We calculate the formation energy and density of states near the Fermi level of 7 crystals of space group Immm with PBEsol, using VASP 6.6.1, and collect the results in the table below. We take the mean atomic mass directly from the formula, not from the calculations.

```
crystal,formation energy (eV/atom),DOS within 0.2 eV of the Fermi level (states/eV per atom),mean atomic mass (u)
Li8S,-0.342,0.345,9.73
Al3Si2,0.129,0.417,27.42
NiAsSe,-0.105,0.412,70.86
Ni2Mo,-0.107,0.706,71.11
Ba2Hf2SiCl5,-1.574,0.268,83.70
Hf4NbN5,-1.833,0.345,87.69
CoNi2Sn6,-0.215,0.403,98.73
```

Crystals with a higher formation energy mostly have a higher density of states near the Fermi level as well. Al3Si2 departs from this tendency. Its formation energy is higher than that of Ni2Mo (0.129 eV/atom against -0.107 eV/atom), but its density of states near the Fermi level is lower (0.417 states/eV per atom against 0.706 states/eV per atom). NiAsSe and Ni2Mo have nearly the same formation energy (-0.105 eV/atom and -0.107 eV/atom), but clearly different values of the density of states near the Fermi level (0.412 states/eV per atom and 0.706 states/eV per atom). The mean formation energy is -0.142 eV/atom among the 3 crystals that contain nickel and -0.905 eV/atom among the others. The formation energy is highest for Al3Si2, at 0.129 eV/atom, and lowest for Hf4NbN5, at -1.833 eV/atom.